**Table of minimum direct gaps for crystals of four elements**

Using FLEUR MaX-R8.1 with LDA, we calculated the minimum direct gaps of 11 crystals of four elements. Here are the numbers. Before these calculations, all structures were relaxed with PBE. We list the mean atomic mass for reference. It is taken from the formula rather than computed.

| crystal | structure | minimum direct gap (eV) | mean atomic mass (u) |
|---|---|---|---|
| CsAu3PCl | P3m1 | 0.676 | 132 |
| Zn2Cd2TeSe3 | Fmm2 | 0.352 | 90 |
| BaCaSeO | P4/mmm | 1.581 | 68 |
| NaSnBr2Cl | P4/mmm | 0.414 | 67 |
| Ba2ZrPbO6 | P4/mmm | 0.486 | 67 |
| GaBSbP | R3m | 0.995 | 58 |
| Ba2YNbO6 | Fm-3m | 2.934 | 55 |
| LaAl2BiO6 | P-3m1 | 2.395 | 50 |
| CaLa2TiO6 | R-3 | 3.206 | 46 |
| Sr2AlSbO6 | Fm-3m | 1.771 | 42 |
| BaCaTi2O6 | Fm-3m | 1.733 | 37 |

Of all the crystals listed, CaLa2TiO6 has the largest minimum direct gap at 3.206 eV, while Zn2Cd2TeSe3 has the smallest at 0.352 eV. As a rule of thumb for this table, the larger the minimum direct gap, the lower the mean atomic mass, although the trend is not strict. For Ba2YNbO6 against BaCaTi2O6 it works the other way: the larger minimum direct gap belongs to Ba2YNbO6 (2.934 eV against 1.733 eV), but the mean atomic mass of Ba2YNbO6 is higher (55 u against 37 u). A further exception shows up for CsAu3PCl and NaSnBr2Cl. With 0.676 eV against 0.414 eV, CsAu3PCl has the larger minimum direct gap of the two, while its mean atomic mass (132 u) is higher than that of NaSnBr2Cl (67 u).